### Computed estimated Vickers hardness and transverse speed of sound for crystals of space group Pmm2

For 16 crystals of space group Pmm2, the estimated Vickers hardness and transverse speed of sound given below were calculated with PBEsol in VASP 6.6.1. Unlike the other columns, the mean atomic mass comes from the formula, not from the calculations.

```
crystal     mean atomic mass (u)  estimated Vickers hardness (GPa)  transverse speed of sound (km/s)
In4SbAsP2                  89.74                              4.01                              2.24
In4As3P                    89.38                              4.08                              2.24
Al2In2Sb3P                 84.98                              4.01                              2.35
AlIn3As4                   83.89                              4.43                              2.37
In2AsP                     83.88                              4.34                              2.35
Ga4SbAs3                   78.18                              5.77                              2.66
SiGe2Sn                    73.01                              6.11                              2.88
Al2In2As3P                 67.42                              5.08                              2.72
AlGaSbP                    62.36                              5.61                              2.95
Al3GaSbAs3                 62.15                              5.52                              2.94
InBAsP                     57.88                              6.37                              2.87
Al2SbP                     51.67                              5.40                              3.19
Al5InP6                    36.30                              6.53                              3.90
Si7Ge                      33.65                              9.15                              4.70
Si11Ge                     31.80                              9.21                              4.84
BPC2                       16.45                             39.47                              8.87
```

Ordered by mean atomic mass, the crystals fall roughly into the reverse order of transverse speed of sound. AlGaSbP is an exception: its mean atomic mass is higher than that of InBAsP (62.36 u against 57.88 u), yet its transverse speed of sound is higher (2.95 km/s against 2.87 km/s). A mean transverse speed of sound of 2.55 km/s is found for the 8 crystals that contain arsenic, compared with 4.21 km/s for all others.